# Calculated minimum optical phonon frequency, shear modulus and bulk modulus for crystals of four elements

The table lists 10 crystals of four elements with their minimum optical phonon frequency, shear modulus and bulk modulus. I calculated all values with PET-OMat-S+D3(BJ) in UPET.

```
crystal	min. optical phonon at Γ (cm⁻¹)	shear modulus (GPa)	bulk modulus (GPa)
ScAlGa2N4 (Pm)	140.1	80	169
WMoTe2S2 (Cm)	109.7	28	49
Y2ScAlN4 (C2/m)	109.3	113	184
LaSc5GaN7 (Cm)	92.7	95	172
Ti2GaPt2Sb (I-42d)	90.9	57	148
Cu2WSe2S2 (P2)	78.5	21	34
Zr2BrN2Cl (Pmm2)	57.9	30	42
Al3Ga3AsP5 (P3m1)	45.9	45	82
AlGaIn3Sb5 (Cm)	33.9	21	45
Mg4Te2SeS (Pm)	29.9	12	43
```

ScAlGa2N4 has the highest minimum optical phonon frequency here (140.1 cm⁻¹), while Mg4Te2SeS has the lowest (29.9 cm⁻¹). On the whole, the minimum optical phonon frequency follows the shear modulus: a higher shear modulus mostly comes with a higher minimum optical phonon frequency. I note an exception in Ti2GaPt2Sb and WMoTe2S2. The shear modulus is 57 GPa for Ti2GaPt2Sb and 28 GPa for WMoTe2S2, and the minimum optical phonon frequency is 90.9 cm⁻¹ and 109.7 cm⁻¹, so the minimum optical phonon frequency of Ti2GaPt2Sb is lower. Y2ScAlN4 compared with ScAlGa2N4 is a further case. Its shear modulus is higher (113 GPa vs. 80 GPa), and its minimum optical phonon frequency is nevertheless lower (109.3 cm⁻¹ vs. 140.1 cm⁻¹). Averaged over the 3 crystals that contain scandium, the minimum optical phonon frequency is 114.0 cm⁻¹, against 63.8 cm⁻¹ for the rest.